The following table summarizes the density and lattice parameter a of 7 crystals of space group I-4m2 that contain aluminium, as calculated with VASP at the r2SCAN+rVV10 level. Unlike the other columns, the mean atomic mass is determined by the composition alone and was not calculated.

```
crystal      density (g/cm³)  a (Å)  mean atomic mass (u)
AlGaPN                  4.58  4.687                 35.42
BaMgAl3                 3.23  4.609                 48.52
Al3SbAs2                3.93  4.126                 58.76
Al3As2P                 3.31  3.960                 43.63
AlCuAg2                 8.50  3.876                 76.57
AlCuAu2                13.40  3.807                121.12
AlPd3Bi2Cl2             7.96  3.618                104.39
```

In most cases, the mean atomic mass is lower where the lattice parameter a is larger. A deviation is observed for BaMgAl3 compared with Al3As2P. Its lattice parameter a is larger (4.609 Å against 3.960 Å), but its mean atomic mass (48.52 u) is higher than that of Al3As2P (43.63 u). Among the crystals considered, AlGaPN has the largest lattice parameter a, at 4.687 Å, while the smallest lattice parameter a, 3.618 Å, is obtained for AlPd3Bi2Cl2.